Crystals of two elements: volume per atom, minimum optical phonon frequency and density

The table below holds the volume per atom, minimum optical phonon frequency and density for 12 crystals of two elements. All values are computed with PBEsol in VASP.

```json
[
  {"crystal": "Au3Bi", "structure": "Fm-3m", "volume per atom (Å³)": 19.94, "min. optical phonon at Γ (cm⁻¹)": 58, "density (g/cm³)": 16.65},
  {"crystal": "HfV2", "structure": "cubic Laves", "volume per atom (Å³)": 15.65, "min. optical phonon at Γ (cm⁻¹)": -37, "density (g/cm³)": 9.92},
  {"crystal": "Ni5Pd", "structure": "P2/m", "volume per atom (Å³)": 11.18, "min. optical phonon at Γ (cm⁻¹)": 103, "density (g/cm³)": 9.90},
  {"crystal": "MnCo3", "structure": "Cu3Au type", "volume per atom (Å³)": 10.14, "min. optical phonon at Γ (cm⁻¹)": 231, "density (g/cm³)": 9.49},
  {"crystal": "CoSb2", "structure": "Pa-3", "volume per atom (Å³)": 19.60, "min. optical phonon at Γ (cm⁻¹)": 45, "density (g/cm³)": 8.54},
  {"crystal": "Ga2Ru", "structure": "P4/mmm", "volume per atom (Å³)": 16.57, "min. optical phonon at Γ (cm⁻¹)": 126, "density (g/cm³)": 8.03},
  {"crystal": "FeB2", "structure": "Pnma", "volume per atom (Å³)": 7.04, "min. optical phonon at Γ (cm⁻¹)": 252, "density (g/cm³)": 6.09},
  {"crystal": "ZrO2", "structure": "Pca2_1", "volume per atom (Å³)": 11.24, "min. optical phonon at Γ (cm⁻¹)": 124, "density (g/cm³)": 6.07},
  {"crystal": "SiGe3", "structure": "P-6m2", "volume per atom (Å³)": 21.97, "min. optical phonon at Γ (cm⁻¹)": 44, "density (g/cm³)": 4.65},
  {"crystal": "CaGa6", "structure": "Pm-3m", "volume per atom (Å³)": 29.28, "min. optical phonon at Γ (cm⁻¹)": -89, "density (g/cm³)": 3.71},
  {"crystal": "K3As", "structure": "Fm-3m", "volume per atom (Å³)": 32.39, "min. optical phonon at Γ (cm⁻¹)": 66, "density (g/cm³)": 2.46},
  {"crystal": "MgAl", "structure": "R-3m", "volume per atom (Å³)": 19.12, "min. optical phonon at Γ (cm⁻¹)": 153, "density (g/cm³)": 2.23}
]
```

In this table FeB2 reaches the highest minimum optical phonon frequency, 252 cm⁻¹, while CaGa6 has the lowest minimum optical phonon frequency, −89 cm⁻¹. Most crystals with a larger volume per atom come out with a lower minimum optical phonon frequency. Compare K3As with HfV2. With 32.39 Å³ against 15.65 Å³, K3As has a larger volume per atom, yet its minimum optical phonon frequency of 66 cm⁻¹ is higher than the −37 cm⁻¹ of HfV2.

A note on the phonon frequencies: negative entries stand for imaginary frequencies, and any such entry means that the structure is unstable in this form.